The maximum zone-centre phonon frequency without LO shift and elastic constant C12 given here for 13 crystals that contain cadmium are computed values. They come from SevenNet-0 calculations carried out with SevenNet.

```
crystal     structure  max. phonon at Γ, no LO shift (cm⁻¹)  C12 (GPa)
ZnGa4CdO8       F-43m                                717.82        144
Sc2Zn2CdO6        R3m                                608.89        123
Ti2CdSnO6          R3                                634.13        120
YInCd2O5     P6_3/mmc                                523.49        105
Cd4HgO5          I4/m                                341.70        103
CdCu2SiO4       P-3m1                                708.74        101
Ba3V2CdO9       P-3m1                                760.66         91
LaCdCuPd        F-43m                                104.06         68
Cd2SnSe3        P-3m1                                169.41         44
Li2CdSnS4       I-42m                                319.13         32
Li6Ga5Cd         P3m1                                286.45         32
ZnCd2HgTe4       P3m1                                155.79         30
CaLi4CdSn2       R-3m                                313.33         16
```

- There is a tendency for elastic constant C12 and maximum zone-centre phonon frequency without LO shift to move in the same direction. Crystals with a higher elastic constant C12 mostly show a higher maximum zone-centre phonon frequency without LO shift.
- An example against the trend is Sc2Zn2CdO6. Its elastic constant C12 of 123 GPa exceeds the 91 GPa of Ba3V2CdO9. Its maximum zone-centre phonon frequency without LO shift of 608.89 cm⁻¹ is nonetheless lower than that of Ba3V2CdO9, which is 760.66 cm⁻¹.
- LaCdCuPd and CaLi4CdSn2 form another exception. The elastic constant C12 of LaCdCuPd (68 GPa) is higher than that of CaLi4CdSn2 (16 GPa). The maximum zone-centre phonon frequency without LO shift of LaCdCuPd (104.06 cm⁻¹) is, however, lower than that of CaLi4CdSn2 (313.33 cm⁻¹).
- In elastic constant C12, Cd4HgO5 and CdCu2SiO4 are almost the same, with 103 GPa and 101 GPa. In maximum zone-centre phonon frequency without LO shift, they differ markedly, with 341.70 cm⁻¹ and 708.74 cm⁻¹.